### Calculated formation energy and minimum direct gap of crystals of four elements

Below are 8 crystals of four elements with their formation energy and minimum direct gap, all calculated with PBEsol using GPAW 26.7.0. These results say nothing about whether each crystal can be made. Some exist only on paper.

<table>
<tr><th>crystal</th><th>structure</th><th>formation energy (eV/atom)</th><th>minimum direct gap (eV)</th></tr>
<tr><td>Mg2Zn2TeSe3</td><td>Pm</td><td>-0.851</td><td>1.375</td></tr>
<tr><td>TiCdB2O6</td><td>R-3</td><td>-2.403</td><td>2.901</td></tr>
<tr><td>LaLu2AlO6</td><td>I4/m</td><td>-2.913</td><td>2.267</td></tr>
<tr><td>TaVSb2O10</td><td>Amm2</td><td>-1.808</td><td>1.377</td></tr>
<tr><td>TiSi2SnO8</td><td>P-4m2</td><td>-2.426</td><td>3.633</td></tr>
<tr><td>GePbSeS3</td><td>P1</td><td>-0.151</td><td>0.679</td></tr>
<tr><td>ScNbGe2O8</td><td>I-4</td><td>-2.406</td><td>2.966</td></tr>
<tr><td>SrHf2PbO6</td><td>I-42m</td><td>-2.982</td><td>3.405</td></tr>
</table>

Where the formation energy is higher, the minimum direct gap tends to be smaller. The tendency does not hold for ScNbGe2O8 against LaLu2AlO6. With a formation energy of -2.406 eV/atom against -2.913 eV/atom, ScNbGe2O8 still has a minimum direct gap of 2.966 eV, which is larger than the 2.267 eV of LaLu2AlO6. GePbSeS3 has the highest formation energy in the table, -0.151 eV/atom. SrHf2PbO6 has the lowest formation energy, -2.982 eV/atom.